## Tabulated volume per atom, shear modulus and bulk modulus of crystals that contain gallium

For 17 crystals that contain gallium, the volume per atom, shear modulus and bulk modulus were calculated with PBEsol in the unnamed plane-wave code. The results are given in the following table.

```
crystal	volume per atom (Å³)	shear modulus (GPa)	bulk modulus (GPa)
AlGa4Bi5 (Imm2)	31.80	20.3	42.10
AlGa2Cd3Sb3Te3 (Cm)	31.24	21.3	46.13
ZnAlGaSe4 (I-4)	23.55	25.8	42.38
GaIn6As7 (R3m)	27.41	27.4	56.82
Al2Ga2Sb3As (Cm)	27.20	32.3	56.61
Ga3In2As5 (C2)	24.71	33.6	58.96
GaInAsP (R3m)	24.02	34.8	65.48
Ga3AsP2 (Imm2)	20.91	49.7	79.51
GaP (wurtzite)	20.10	52.4	84.73
AlGaCO (P3m1)	11.86	58.3	127.27
AlGaIn4N6 (P3m1)	13.93	63.0	150.00
AlGa2In3N6 (Cm)	13.22	71.4	156.87
YScGa2O6 (R3)	11.20	73.2	179.77
ScGaIn2O6 (R3)	11.58	75.0	178.76
LuGaO3 (P6_3cm)	11.76	81.9	177.45
GaRh3Ge2 (P6/mmm)	16.33	82.4	173.46
Cr2Ga (I4/mmm)	12.09	105.8	210.60
```

The largest volume per atom in the table belongs to AlGa4Bi5 (31.80 Å³). The smallest belongs to YScGa2O6 (11.20 Å³). The bulk modulus tends to decrease as the volume per atom increases. Crystals whose volume per atom is larger mostly show a lower bulk modulus. The tendency is not followed by GaIn6As7 and ZnAlGaSe4. Here GaIn6As7 has the larger volume per atom, 27.41 Å³ compared with 23.55 Å³, while its bulk modulus of 56.82 GPa is higher than the value of 42.38 GPa for ZnAlGaSe4. A mean volume per atom of 11.60 Å³ is obtained for the 4 crystals that contain oxygen, against 22.04 Å³ for all others. Despite closely similar values of volume per atom (11.86 Å³ for AlGaCO, 12.09 Å³ for Cr2Ga), the bulk modulus is 127.27 GPa for AlGaCO and 210.60 GPa for Cr2Ga.